### Crystals that contain platinum: Fermi velocity, formation energy, density and mean nearest-neighbour distance

The table below gives calculated values of the Fermi velocity, formation energy, density and mean nearest-neighbour distance for 7 crystals that contain platinum. All calculations used r2SCAN+rVV10 as implemented in VASP 6.6.1.

```
crystal            mean Fermi velocity (×10⁵ m/s)  formation energy (eV/atom)  density (g/cm³)  mean nearest-neighbour distance (Å)
PtB (P6_3/mmc)                              6.259                        0.20             15.3                                 1.98
NiPtRu2 (P-6m2)                             3.239                        0.18             14.2                                 2.57
LiAl2Pt (Heusler)                          10.388                       -0.88              7.7                                 2.61
LiGa2Pt (Heusler)                          11.060                       -0.66             10.1                                 2.64
VPt (CsCl type)                             3.167                       -0.38             13.6                                 2.69
LiPt2Sn (Heusler)                           8.543                       -0.63             13.8                                 2.72
TaPt (CsCl type)                            4.603                       -0.30             18.6                                 2.79
```

There is a clear tendency for the formation energy to be higher in crystals whose density is higher. For LiPt2Sn and VPt, the trend does not hold: the density is 13.8 g/cm³ for LiPt2Sn and 13.6 g/cm³ for VPt, whereas the formation energy is -0.63 eV/atom and -0.38 eV/atom, respectively, so the formation energy of LiPt2Sn is lower.